Below are the density, effective hole mass, band gap and volume per atom of 7 crystals that contain arsenic. All values were calculated at the r2SCAN+D4 level with VASP.

| crystal | structure | density (g/cm³) | hole mass (mₑ) | band gap (eV) | volume per atom (Å³) |
|---|---|---|---|---|---|
| LiAsO3 | R-3 | 4.624 | 2.843 | 4.633 | 9.327 |
| Ag3AsO3 | R3c | 7.597 | 1.085 | 2.103 | 13.943 |
| Al5GaAs5P | Cm | 3.803 | 0.259 | 1.719 | 22.205 |
| AlAs | wurtzite | 3.736 | 0.334 | 2.122 | 22.649 |
| Al4GaInAs6 | C222 | 4.379 | 0.237 | 1.767 | 23.447 |
| AlInAsP | Pmm2 | 4.299 | 0.230 | 1.476 | 23.917 |
| CdAs2 | I4_122 | 5.806 | 0.207 | 0.613 | 25.002 |

The largest volume per atom in the table belongs to CdAs2 (25.002 Å³), and the smallest to LiAsO3 (9.327 Å³). Crystals with a larger volume per atom tend to have a smaller effective hole mass, although the trend is not strict.

One departure from the trend: AlAs has a larger volume per atom than Al5GaAs5P (22.649 Å³ versus 22.205 Å³), while its effective hole mass is larger (0.334 mₑ versus 0.259 mₑ). Of the crystals listed, 4 contain aluminium. Their mean volume per atom is 23.055 Å³, while the others have a mean of 16.091 Å³.